### Films with (0001) faces: ionisation energy, mean nearest-neighbour distance and surface energy

The table lists the ionisation energy, mean nearest-neighbour distance and surface energy of 10 films with (0001) faces, calculated with PBEsol in GPAW 26.7.0.

| crystal | crystal structure | film | ionisation energy (eV) | mean nearest-neighbour distance (Å) | surface energy (J/m²) |
|---|---|---|---|---|---|
| Al2S3(0001) | R-3c | 8.2 Å | 7.0 | 2.36 | 0.15 |
| Sb(0001) | R-3m | 3.7 Å | 5.1 | 2.93 | 0.26 |
| Na3Bi(0001) | P6_3/mmc | 14.4 Å | 2.8 | 3.15 | 0.27 |
| Na3Sb(0001) | P6_3/mmc | 18.9 Å | 2.8 | 3.09 | 0.28 |
| ZnSnO3(0001) | R-3 | 4.7 Å | 6.8 | 1.93 | 0.46 |
| CdSnO3(0001) | R-3 | 15.0 Å | 6.4 | 2.08 | 0.58 |
| RbMo3Te3(0001) | P6_3/m | 4.6 Å | 4.5 | 2.77 | 0.85 |
| MgGeO3(0001) | R-3 | 4.6 Å | 5.1 | 1.90 | 1.06 |
| NaMo3Se3(0001) | P6_3/m | 8.9 Å | 4.5 | 2.62 | 1.11 |
| SiO2(0001) | P3_121 | 10.9 Å | 8.4 | 1.61 | 2.35 |

The mean nearest-neighbour distance mostly runs against the ionisation energy. A crystal whose ionisation energy is higher usually has a smaller mean nearest-neighbour distance. Al2S3(0001) and MgGeO3(0001) break the pattern. Al2S3(0001) has the higher ionisation energy, 7.0 eV to 5.1 eV, but its mean nearest-neighbour distance is larger, 2.36 Å to 1.90 Å. The mean nearest-neighbour distance is largest for Na3Bi(0001) and smallest for SiO2(0001), with values of 3.15 Å and 1.61 Å.